### Crystals that contain oxygen, computed band gap and effective electron mass

For 9 crystals that contain oxygen, band gap and effective electron mass were calculated with AM05, using SIESTA. The results are tabulated below. Structures were relaxed beforehand with r2SCAN. Unlike the other columns, mean atomic mass is fixed by the formula.

```
crystal,structure,band gap (eV),electron mass (mₑ),mean atomic mass (u)
LaScO3,P3m1,3.53,1.039,46
LaSc3O6,Imm2,3.52,1.701,37
La2LuAlO6,P-6m2,3.38,0.427,58
HfSi3O8,C2/m,3.33,0.862,33
ZrO2,fluorite,3.24,0.759,41
Sc3ZnGaCdO8,R3m,2.72,0.315,36
SrTa2Bi2O9,I4/mmm,2.03,0.435,72
Zn6Al3GaO12,Cm,1.70,0.262,33
TiO2,fluorite,1.08,0.680,27
```

Crystals with a larger band gap mostly have a larger effective electron mass as well. Sc3ZnGaCdO8 and TiO2 break the pattern. Band gap: 2.72 eV for Sc3ZnGaCdO8, 1.08 eV for TiO2. Effective electron mass: 0.315 mₑ for Sc3ZnGaCdO8, 0.680 mₑ for TiO2, so the effective electron mass of Sc3ZnGaCdO8 is smaller.